The table lists the volume per atom and formation energy of 20 crystals that contain sulfur, calculated with PBE in GPAW 26.7.0.

| crystal | volume per atom (Å³) | formation energy (eV/atom) |
|---|---|---|
| Rb2K2SeS4 (Cmm2) | 33.313 | -0.688 |
| Ag2GePbS4 (C2/m) | 20.309 | -0.168 |
| Ga4Te3S (Cmmm) | 27.158 | -0.288 |
| LiTi4CuS8 (F-43m) | 18.345 | -1.273 |
| Sc3CuTe2S3 (P-62m) | 33.136 | -1.046 |
| Y4As2S3 (P-6m2) | 25.535 | -1.651 |
| PbS (P6_3mc) | 28.223 | -0.496 |
| GePb2SeS2 (P3m1) | 25.835 | -0.423 |
| AgBiS2 (R-3m) | 22.566 | -0.233 |
| ScGa3Ge2S8 (C222) | 19.669 | -0.568 |
| Ge4Te3S (R3m) | 26.678 | -0.112 |
| CoNiRh4S8 (F-43m) | 16.436 | -0.448 |
| Zn8Te5Se2S (Pm) | 26.589 | -0.538 |
| Ba3Sr3Pb2S2 (P-4m2) | 40.879 | -1.030 |
| Na3PS4 (I-42m) | 26.359 | -0.847 |
| BePbS2 (R-3m) | 18.809 | -0.368 |
| BaSiSO2 (P4/mmm) | 14.838 | -1.576 |
| HfTi3S7O (Amm2) | 19.650 | -1.419 |
| In4Se2SBr (Cm) | 29.877 | -0.386 |
| CsRbSb4S8 (P1) | 30.708 | -0.537 |

Of all entries, Ge4Te3S has the highest formation energy (-0.112 eV/atom). The lowest belongs to Y4As2S3 (-1.651 eV/atom). No clear relation between the formation energy and the volume per atom is apparent in these data. The 4 crystals that contain germanium have a mean formation energy of -0.318 eV/atom. The others average -0.801 eV/atom.